Crystals of space group Imm2 that contain germanium: maximum zone-centre phonon frequency without LO shift, mean nearest-neighbour distance, density and Poisson's ratio

The table lists the maximum zone-centre phonon frequency without LO shift, mean nearest-neighbour distance, density and Poisson's ratio of 10 crystals of space group Imm2 that contain germanium. All values were calculated with SevenNet-0 in SevenNet 0.13.0.

| crystal | max. phonon at Γ, no LO shift (cm⁻¹) | mean nearest-neighbour distance (Å) | density (g/cm³) | Poisson's ratio |
|---|---|---|---|---|
| HfWSiGeO8 | 797 | 1.8726 | 7.71 | 0.333 |
| HfSiGePbO8 | 785 | 1.8818 | 7.67 | 0.290 |
| VMo3Si4Ge4 | 295 | 2.6278 | 7.18 | 0.358 |
| HfSiGeSnO8 | 828 | 1.8783 | 6.81 | 0.281 |
| ZrHfSiGeO8 | 795 | 1.8796 | 6.34 | 0.291 |
| HfTiSiGeO8 | 820 | 1.8663 | 6.14 | 0.281 |
| Si3Ge5Sn2 | 337 | 2.4816 | 4.62 | 0.360 |
| Si2Ge3Sn | 336 | 2.4700 | 4.52 | 0.350 |
| Si4Ge3Sn3 | 390 | 2.4894 | 4.50 | 0.353 |
| SiGe | 387 | 2.4068 | 3.79 | 0.297 |

The table shows a tendency. A higher Poisson's ratio usually comes with a larger mean nearest-neighbour distance. An exception appears with HfWSiGeO8 and HfSiGePbO8. With 0.333, HfWSiGeO8 has the higher Poisson's ratio, while HfSiGePbO8 has 0.290. The mean nearest-neighbour distance of HfWSiGeO8, 1.8726 Å, is smaller than the 1.8818 Å of HfSiGePbO8. Taken together, the 5 crystals that contain oxygen average 0.295 in Poisson's ratio. The remaining crystals average 0.344. Whether all of these crystals can be made is not settled by calculations of this kind. Some are known only on paper.